This log entry collects the ionisation energy, band gap and electron affinity of 13 films that contain strontium, calculated at the PBE level in GPAW.

```
crystal          crystal structure                    film  ionisation energy (eV)  band gap (eV)  electron affinity (eV)
SrBr2(100)                    Pnma                  17.3 Å                    6.78            4.4                    2.34
Sr3H2F4(111)                     –  10 Å, H at the surface                    5.57            4.4                    1.21
SrPbCl4(11-20)                R-3m                   5.0 Å                    6.99            4.1                    2.93
SrMoO4(001)                 I4_1/a                  12.2 Å                    7.17            3.6                    3.61
SrCaH4(100)                 Pmn2_1                   3.7 Å                    5.09            3.4                    1.72
Sr2ZnWO6(010)               P2_1/c                   5.7 Å                    5.22            3.0                    2.19
SrCaTeS(11-20)                 R3m                  11.0 Å                    4.22            1.7                    2.55
SrBiBrO2(100)                 Cmcm                  11.7 Å                    6.01            1.5                    4.46
SrTe2(001)                    Pa-3                  11.9 Å                    4.90            1.5                    3.43
SrCuP(11-20)              P6_3/mmc                   8.3 Å                    3.29            0.6                    2.66
Sr2NF(11-20)                  R-3m                   7.6 Å                    2.41            0.6                    1.86
SrZn2As2(11-20)              P-3m1                   6.4 Å                    3.88            0.5                    3.35
SrCa2BiP(110)               P4/mmm                   9.2 Å                    3.57            0.2                    3.37
```

On the whole, ionisation energy and band gap rise together. Where the ionisation energy is higher, the band gap is mostly larger too. An exception is SrBiBrO2(100) against SrCaH4(100). Its ionisation energy is higher (6.01 eV against 5.09 eV), yet its band gap is smaller (1.5 eV against 3.4 eV).